### Calculated mean nearest-neighbour distance, density and band gap of crystals that contain sulfur

The table below lists the mean nearest-neighbour distance, density and band gap of 11 crystals that contain sulfur, calculated with WC in SIESTA. Keep in mind that the mean atomic mass comes from the formula alone, not from the calculations.

```json
[
  {"crystal": "Na2S", "structure": "antifluorite", "mean nearest-neighbour distance (Å)": 2.8367, "density (g/cm³)": 1.84, "band gap (eV)": 2.45, "mean atomic mass (u)": 26.0},
  {"crystal": "KLiS", "structure": "P4/nmm", "mean nearest-neighbour distance (Å)": 2.7429, "density (g/cm³)": 2.03, "band gap (eV)": 3.20, "mean atomic mass (u)": 26.0},
  {"crystal": "WMoS6", "structure": "P4mm", "mean nearest-neighbour distance (Å)": 2.2149, "density (g/cm³)": 3.41, "band gap (eV)": 0.00, "mean atomic mass (u)": 59.0},
  {"crystal": "ZrTiS4", "structure": "P2_12_12", "mean nearest-neighbour distance (Å)": 2.3867, "density (g/cm³)": 3.68, "band gap (eV)": 0.26, "mean atomic mass (u)": 44.6},
  {"crystal": "Rb2Ni3S4", "structure": "Fmmm", "mean nearest-neighbour distance (Å)": 2.4557, "density (g/cm³)": 4.07, "band gap (eV)": 0.62, "mean atomic mass (u)": 52.8},
  {"crystal": "HfTiS4", "structure": "P2_12_12", "mean nearest-neighbour distance (Å)": 2.3845, "density (g/cm³)": 4.95, "band gap (eV)": 0.22, "mean atomic mass (u)": 59.1},
  {"crystal": "GaGeBiS4", "structure": "I-4m2", "mean nearest-neighbour distance (Å)": 2.5847, "density (g/cm³)": 5.23, "band gap (eV)": 0.00, "mean atomic mass (u)": 68.5},
  {"crystal": "Cd7Te5SeS", "structure": "Cm", "mean nearest-neighbour distance (Å)": 2.6804, "density (g/cm³)": 5.81, "band gap (eV)": 0.52, "mean atomic mass (u)": 109.7},
  {"crystal": "Cd2Sn2TeS3", "structure": "Pmmm", "mean nearest-neighbour distance (Å)": 2.8138, "density (g/cm³)": 5.99, "band gap (eV)": 0.00, "mean atomic mass (u)": 85.8},
  {"crystal": "ZnPbSeS", "structure": "Pmm2", "mean nearest-neighbour distance (Å)": 2.5838, "density (g/cm³)": 6.30, "band gap (eV)": 0.00, "mean atomic mass (u)": 95.9},
  {"crystal": "ZnHgSeS", "structure": "P3m1", "mean nearest-neighbour distance (Å)": 2.4307, "density (g/cm³)": 6.38, "band gap (eV)": 0.36, "mean atomic mass (u)": 94.3}
]
```

Of all entries, ZnHgSeS has the highest density (6.38 g/cm³), while Na2S has the lowest (1.84 g/cm³). As a rule, the density tends to be higher where the mean atomic mass is higher. Against the tendency, the density of Cd7Te5SeS is lower than that of ZnHgSeS (5.81 g/cm³ against 6.38 g/cm³), even though Cd7Te5SeS has the higher mean atomic mass (109.7 u against 94.3 u). Density is the mean atomic mass divided by the volume per atom. The atoms of Cd7Te5SeS are heavier than those of ZnHgSeS, yet Cd7Te5SeS is less dense, because its volume per atom of 31.36 Å³ is larger than the 24.54 Å³ of ZnHgSeS. For the 3 entries that contain selenium, the density averages 6.16 g/cm³. The remaining entries average 3.90 g/cm³.